**Table of energy above the bulk, ionisation energy and maximum atomic spin moment for sheets that contain manganese**

We calculated the energy above the bulk, ionisation energy and maximum atomic spin moment of 6 sheets that contain manganese with rVV10, using the unnamed plane-wave code. The results are listed below.

| crystal | form | energy above the bulk (J/m²) | ionisation energy (eV) | max. spin moment of an atom (μB) |
|---|---|---|---|---|
| MnCl3 | single layer | 0.2 | 6.758 | 3.42 |
| MnNiBr2Cl2 | single layer | 0.3 | 5.941 | 4.32 |
| MnZnCl4 | 2 layers | 0.3 | 6.406 | 4.35 |
| MnSb2F12 | 2 layers | 0.3 | 7.942 | 4.14 |
| MnPS3 | single layer | 0.3 | 5.425 | 4.27 |
| MnFeH4O4 | 2 layers | 0.6 | 1.889 | 4.17 |

MnSb2F12 has the highest ionisation energy in the table, 7.942 eV, and MnFeH4O4 has the lowest ionisation energy, 1.889 eV. The ionisation energy and the energy above the bulk tend to move in opposite directions: a higher ionisation energy usually comes with a lower energy above the bulk. MnSb2F12 and MnCl3 go against this tendency. MnSb2F12 has the higher ionisation energy (7.942 eV against 6.758 eV), yet its energy above the bulk is higher: 0.3 J/m² against 0.2 J/m².